## Crystals with the cubic perovskite structure compared by lattice parameter a and bulk modulus

For this comparison I took 18 crystals with the cubic perovskite structure and calculated their lattice parameter a and bulk modulus with SevenNet-0, using SevenNet 0.13.0. The mean atomic mass in the table follows from the formula alone, not from any calculation.

| crystal | a (Å) | mean atomic mass (u) | bulk modulus (GPa) |
|---|---|---|---|
| CsCdBr3 | 5.62 | 97 | 25.89 |
| CsCdCl3 | 5.34 | 70 | 31.15 |
| CsNbSe3 | 5.21 | 93 | 57.05 |
| CsBaH3 | 5.10 | 55 | 13.35 |
| CsSrH3 | 4.91 | 45 | 21.13 |
| NaAgF3 | 4.35 | 38 | 53.83 |
| BaInH3 | 4.31 | 51 | 31.58 |
| SrPbO3 | 4.29 | 69 | 102.57 |
| RbZnF3 | 4.19 | 42 | 66.46 |
| BaTaO3 | 4.14 | 73 | 169.33 |
| CsMnH3 | 4.08 | 38 | 42.15 |
| BaRuO3 | 4.07 | 57 | 139.07 |
| MgTaO3 | 4.00 | 51 | 198.14 |
| RuPbO3 | 4.00 | 71 | 168.60 |
| NaNiF3 | 4.00 | 28 | 76.84 |
| CaRuO3 | 3.93 | 38 | 172.68 |
| InFeO3 | 3.85 | 44 | 123.98 |
| LuCuO3 | 3.74 | 57 | 190.89 |

Of all the crystals in the table, MgTaO3 has the highest bulk modulus, 198.14 GPa. The lowest bulk modulus, 13.35 GPa, belongs to CsBaH3. Crystals with a larger lattice parameter a mostly turn out to have a lower bulk modulus.

BaTaO3 and NaNiF3 break the pattern. With 4.14 Å, BaTaO3 has the larger lattice parameter a (against 4.00 Å for NaNiF3), while its bulk modulus of 169.33 GPa is higher than the 76.84 GPa of NaNiF3. A further case is CsNbSe3 compared with BaInH3. Here CsNbSe3 has the larger lattice parameter a (5.21 Å, against 4.31 Å for BaInH3), and still its bulk modulus of 57.05 GPa is higher than the 31.58 GPa I obtained for BaInH3. CsMnH3 and BaRuO3 have almost the same lattice parameter a, 4.08 Å and 4.07 Å, but clearly different bulk moduli: 42.15 GPa and 139.07 GPa.